# Mean nearest-neighbour distance, minimum optical phonon frequency, formation energy and longitudinal speed of sound of crystals that contain gallium: calculated values

For each of 13 crystals that contain gallium, the table gives the mean nearest-neighbour distance, minimum optical phonon frequency, formation energy and longitudinal speed of sound as calculated with PBEsol in the unnamed plane-wave code.

| crystal | mean nearest-neighbour distance (Å) | min. optical phonon at Γ (cm⁻¹) | formation energy (eV/atom) | longitudinal speed of sound (km/s) |
|---|---|---|---|---|
| SrGa2Ir3 (P6/mmm) | 2.643 | -88.9 | -0.4540 | 4.64 |
| GaIn2Bi3 (I-4m2) | 2.835 | 22.9 | 0.0644 | 2.84 |
| Al2GaIn2Sb5 (R3m) | 2.689 | 27.0 | -0.0813 | 3.97 |
| Al2GaInSb4 (P3m1) | 2.681 | 30.5 | -0.0862 | 4.10 |
| TaGaCd2P4 (Pmm2) | 2.394 | 35.6 | -0.0691 | 4.20 |
| GaIn2Sb2P (I-4m2) | 2.619 | 42.8 | -0.0993 | 4.02 |
| AlGaInSb3 (Cm) | 2.677 | 45.0 | -0.0991 | 4.03 |
| Ga2GeTe (I-42d) | 2.509 | 53.6 | -0.1599 | 4.14 |
| AlGa3Sb2As2 (Cmm2) | 2.523 | 57.3 | -0.2009 | 4.55 |
| GaInAsP (Pmm2) | 2.472 | 67.1 | -0.2551 | 4.81 |
| Ga5As2P3 (Imm2) | 2.371 | 68.6 | -0.3663 | 5.55 |
| Ga3CuP2S2 (P-4m2) | 2.311 | 72.8 | -0.5021 | 5.79 |
| Sc6Ga2O (Fm-3m) | 2.353 | 81.7 | -1.0311 | 5.90 |

In this set, Sc6Ga2O has the highest longitudinal speed of sound and GaIn2Bi3 the lowest longitudinal speed of sound, with values of 5.90 km/s and 2.84 km/s. The longitudinal speed of sound and the formation energy tend to move in opposite directions in this set. TaGaCd2P4 does not follow this: its longitudinal speed of sound is higher than that of GaIn2Sb2P (4.20 km/s against 4.02 km/s), yet its formation energy is higher (-0.0691 eV/atom against -0.0993 eV/atom).

Where the table shows a negative frequency, I read it as an imaginary one. It tells me that the structure, as built, is not stable.